Here are 9 selenium interstitials. The columns show gap between filled and empty levels and maximum shift of a host atom. These are calculated values. The method is GFN1-xTB, and the program is tblite.

| crystal | crystal structure | defect | gap between filled and empty levels (eV) | max. shift of a host atom (Å) |
|---|---|---|---|---|
| W3MoSeS7 | P3m1 | Se interstitial, cell of 49 atoms | 0.37 | 1.289 |
| WMoSe3S | Cm | Se interstitial, cell of 25 atoms | 0.58 | 0.984 |
| Mo2SeS3 | Pmm2 | Se interstitial, cell of 25 atoms | 0.31 | 0.937 |
| MoSeS | P-6m2 | Se interstitial, cell of 37 atoms | 0.52 | 1.340 |
| W3Se2S4 | P3m1 | Se interstitial, cell of 37 atoms | 1.04 | 1.585 |
| W3MoSe4S4 | Cm | Se interstitial, cell of 25 atoms | 0.76 | 1.625 |
| WSe2 | P6_3/mmc | Se interstitial, cell of 25 atoms | 0.56 | 1.589 |
| WMoSe4 | P-6m2 | Se interstitial, cell of 25 atoms | 0.00 | 0.323 |
| WMo3Se6S2 | P3m1 | Se interstitial, cell of 37 atoms | 0.24 | 1.467 |

The gap between filled and empty levels tends to follow the maximum shift of a host atom. Crystals whose maximum shift of a host atom is larger mostly have a gap between filled and empty levels that is larger. An exception is the Se interstitial in WMo3Se6S2 compared with the Se interstitial in WMoSe3S. Its maximum shift of a host atom is larger: 1.467 Å versus 0.984 Å. Its gap between filled and empty levels is smaller: 0.24 eV versus 0.58 eV.

A similar maximum shift of a host atom does not mean a similar gap between filled and empty levels. The Se interstitial in W3Se2S4 has 1.585 Å and the Se interstitial in WSe2 has 1.589 Å. Yet their gap between filled and empty levels values are 1.04 eV and 0.56 eV. The top value of the maximum shift of a host atom belongs to the Se interstitial in W3MoSe4S4: 1.625 Å. The bottom value belongs to the Se interstitial in WMoSe4: 0.323 Å.